**Volume per atom and density of elemental crystals**

Below are 16 elemental crystals. For each, the table gives volume per atom and density, calculated with PET-OMAD-S in UPET.

| crystal | structure | volume per atom (Å³) | density (g/cm³) |
|---|---|---|---|
| Rb | bcc | 84.44 | 1.681 |
| Be | hcp | 7.82 | 1.913 |
| Si | I-43m | 21.99 | 2.121 |
| Si | Ia-3 | 17.96 | 2.596 |
| C | R-3 | 5.56 | 3.589 |
| Y | hcp | 31.33 | 4.713 |
| Se | P3_121 | 23.97 | 5.471 |
| Sn | diamond | 34.79 | 5.666 |
| Ge | Pm-3m | 18.86 | 6.395 |
| Ga | I-43d | 17.71 | 6.537 |
| Ge | I4_1/amd | 18.32 | 6.585 |
| In | I-43d | 25.70 | 7.420 |
| Bi | I4_1/amd | 32.33 | 10.732 |
| Rh | hcp | 13.47 | 12.682 |
| Hf | P6/mmm | 21.45 | 13.817 |
| W | Pm-3n | 15.94 | 19.149 |

W has the highest density in the table, at 19.149 g/cm³. Rb has the lowest density, at 1.681 g/cm³. In this table, density and volume per atom show no clear relation. Density is the mean atomic mass divided by the volume per atom. With mass in u and volume in Å³, multiply by 1.6605 to get g/cm³.